The table lists the band gap, density and formation energy of 12 crystals of four elements, which I calculated with PBE+D3(BJ) in SIESTA.

```
crystal      structure  band gap (eV)  density (g/cm³)  formation energy (eV/atom)
Li2BeSiO4           Pc            6.1            2.704                       −2.65
Mg2SiH2O5         Imm2            4.3            2.265                       −2.24
Cs2CdClF3         Immm            3.7            4.468                       −2.47
K4AgAuP2          C2/m            1.1            4.067                       −0.45
Al3In3Se4S2         Cm            1.1            4.339                       −0.65
Al2GaIn3N6          Cm            1.0            5.768                       −0.64
Cd3TeSeS            Cm            0.6            5.378                       −0.50
Al2In3As3P2        R3m            0.6            4.483                       −0.28
Ge2SnSe3S3        P31m            0.2            4.937                       −0.33
In4Sb2AsP          I-4            0.0            5.367                       −0.11
In4SbAsP2        P-42m            0.0            5.129                       −0.12
AlGa3In2As6       P3m1            0.0            5.008                       −0.28
```

Broadly, the band gap falls as the density rises across the table, though not in every case. One exception is Al2GaIn3N6: its density is higher than that of AlGa3In2As6 (5.768 g/cm³ against 5.008 g/cm³), yet its band gap is larger (1.0 eV against 0.0 eV). The highest density I found is that of Al2GaIn3N6 (5.768 g/cm³). The lowest density is that of Mg2SiH2O5 (2.265 g/cm³). Split by whether they contain indium, the crystals give mean densities of 5.016 g/cm³ (the 6 that do) and 3.970 g/cm³ (the rest). PBE+D3(BJ) tends to give band gaps that are smaller than measured ones.